Computed with PBEsol (VASP): formation energy, volume per atom and band gap for 7 crystals of space group C2/m that contain cadmium. The mean atomic mass column is taken from the formula, not calculated.

```
crystal    formation energy (eV/atom)  volume per atom (Å³)  band gap (eV)  mean atomic mass (u)
ZnCd                             0.07                 18.02          0.000                 88.89
Na6ZnCd2                         0.02                 28.14          0.000                 47.57
Hf4CdPt                         −0.40                 19.81          0.000                170.24
CdPb5Se6                        −0.52                 27.41          0.574                135.19
ZnCd2O3                         −1.14                 11.96          0.000                 56.37
Mn3Cd3O8                        −1.45                 11.96          0.000                 45.00
Mg4ZnCdO6                       −2.25                 10.10          2.160                 30.92
```

A larger volume per atom usually goes with a higher formation energy. An exception: CdPb5Se6 has a larger volume per atom than ZnCd (27.41 Å³, 18.02 Å³), and still its formation energy is lower (−0.52 eV/atom, 0.07 eV/atom).

For the 3 entries that contain oxygen, the formation energy averages −1.61 eV/atom. The remaining ones average −0.21 eV/atom. ZnCd tops the table in formation energy with 0.07 eV/atom, while Mg4ZnCdO6 sits at the bottom with −2.25 eV/atom.